**Calculated density, formation energy and mean nearest-neighbour distance for crystals of space group C2/m**

This file covers 19 crystals of space group C2/m. Their density, formation energy and mean nearest-neighbour distance are results of calculations with PBE in the unnamed code, not measured values. The column of mean atomic mass is computed from composition, not from the calculations.

```
crystal     density (g/cm³)  mean atomic mass (u)  formation energy (eV/atom)  mean nearest-neighbour distance (Å)
Hf4CdPd               12.41                 155.5                     −0.2767                                2.978
TiZnO3                 4.58                  32.2                     −2.3327                                1.941
Ni2Mo3                 9.80                  81.0                     −0.0208                                2.553
RbKLu2S4               4.83                  75.3                     −1.8409                                2.848
HfNbAl6                5.40                  54.2                     −0.4060                                2.740
HfWO4                  9.15                  71.1                     −2.4820                                2.024
RbLuAg8Sb4             8.16                 115.0                     −0.1342                                2.897
MnRu3O8                6.50                  40.5                     −1.1781                                1.931
Li3AlGa2O6             4.42                  23.6                     −2.1927                                2.003
Nb2S5                  2.65                  49.4                     −0.6636                                2.303
Nb3Mo2N5               8.46                  54.1                     −0.6277                                2.138
Al3Ga2                 4.25                  44.1                      0.0305                                2.859
Nb4V2C3                7.13                  56.6                     −0.4877                                2.122
Hf9Ta3In10            11.31                 149.9                     −0.0552                                2.957
SiPb2N2Cl2             5.57                  77.3                     −0.3695                                2.206
Co3RuSi8               5.19                  41.9                     −0.4051                                2.326
Ge2Sn                  5.24                  88.0                      0.0322                                2.558
K2MgFeF6               3.20                  27.2                     −2.7305                                2.188
Mg2PdPt                8.74                  87.5                     −0.5504                                2.723
```

The mean atomic mass and the mean nearest-neighbour distance broadly increase together: where the mean atomic mass is higher, the mean nearest-neighbour distance is usually larger. SiPb2N2Cl2 and Al3Ga2 run against the tendency: with a mean atomic mass of 77.3 u against 44.1 u, SiPb2N2Cl2 has the higher mean atomic mass, whereas its mean nearest-neighbour distance, 2.206 Å against 2.859 Å, is smaller. Although their mean atomic mass is almost equal, 54.2 u for HfNbAl6 and 54.1 u for Nb3Mo2N5, the mean nearest-neighbour distance differs markedly: 2.740 Å against 2.138 Å.